Results for point defects in crystals that contain sulfur: defect formation energy and gap between filled and empty levels

Calculations with PBE+D3(BJ) in GPAW give the defect formation energy and gap between filled and empty levels of 13 point defects in crystals that contain sulfur, collected in the table.

```
crystal	crystal structure	defect	defect formation energy (eV)	gap between filled and empty levels (eV)
Ga3InSe3S	P3m1	Se-on-S antisite, cell of 32 atoms	0.2	0.728
MoS2	P6_3/mmc	S interstitial, cell of 25 atoms	2.7	0.438
Sn2SeS3	P3m1	S vacancy (site 5 of 6), cell of 35 atoms	1.5	0.377
WSeS	P-3m1	S vacancy (site 1 of 2), cell of 35 atoms	3.7	0.273
BiSb3Te5S	Cm	Te vacancy (site 2 of 5), cell of 29 atoms	1.6	0.146
ZrHfTi2S8	P2/m	Hf-on-Ti antisite (site 1 of 2), cell of 24 atoms	-0.8	0.116
NbS2Cl2	C2/m	Li interstitial, cell of 31 atoms	-1.1	0.000
Ga2SeS	P-6m2	Ga vacancy (next to 1 Ga and 3 S), cell of 31 atoms	3.2	0.000
BiSCl	Pnma	Cl vacancy, cell of 23 atoms	2.8	0.000
HfSnSe2S2	P3m1	Hf interstitial, cell of 25 atoms	-1.5	0.000
Mo2Se3S	P3m1	Se-on-Mo antisite (next to 3 S and 3 Se), cell of 24 atoms	5.4	0.000
WMoSe3S	Cm	Mo interstitial, cell of 25 atoms	2.8	0.000
PtSeS	P3m1	F interstitial, cell of 25 atoms	-1.0	0.000
```

Among these crystals, the defect formation energy of the Se-on-Mo antisite in Mo2Se3S is highest, at 5.4 eV. That of the Hf interstitial in HfSnSe2S2 is lowest, at -1.5 eV. The defect formation energy and the gap between filled and empty levels show no clear relation in this table. The 3 crystals that contain molybdenum have a mean defect formation energy of 3.6 eV, the others one of 0.9 eV. The defects considered carry no charge. Their energies are given for atoms exchanged with the pure elements.